# Electron affinity, band gap and ionisation energy in a set of films with (110) faces

We calculated the electron affinity, band gap and ionisation energy of 8 films with (110) faces with LDA, using VASP. The results are summarized in the table.

| crystal | crystal structure | film | electron affinity (eV) | band gap (eV) | ionisation energy (eV) |
|---|---|---|---|---|---|
| SrF2(110) | fluorite | 12.0 Å | 1.1 | 5.756 | 6.8 |
| KNaH2(110) | P4/mmm | 12.8 Å | 1.5 | 2.349 | 3.9 |
| Na2S(110) | antifluorite | 15.8 Å | 2.6 | 2.230 | 4.8 |
| TiO2(110) | P4_2/mnm | 12.9 Å | 5.7 | 2.022 | 7.7 |
| SiC(110) | zinc blende | 9.2 Å, H-capped | 3.3 | 1.940 | 5.2 |
| CdTe(110) | zinc blende | 13.6 Å | 4.2 | 1.176 | 5.4 |
| Ge(110) | diamond | 10.1 Å, H-capped | 3.8 | 0.631 | 4.4 |
| InSb(110) | – | 11 Å, Sb at the surface | 4.2 | 0.513 | 4.7 |

At 5.756 eV, the band gap of SrF2(110) is the largest in the set. At the other end is InSb(110), with 0.513 eV. As a rule, the electron affinity is smaller where the band gap is larger, though the trend is not strict. One exception is TiO2(110). Its band gap of 2.022 eV is larger than the 0.631 eV of Ge(110), but its electron affinity, 5.7 eV, is larger than that of Ge(110), 3.8 eV.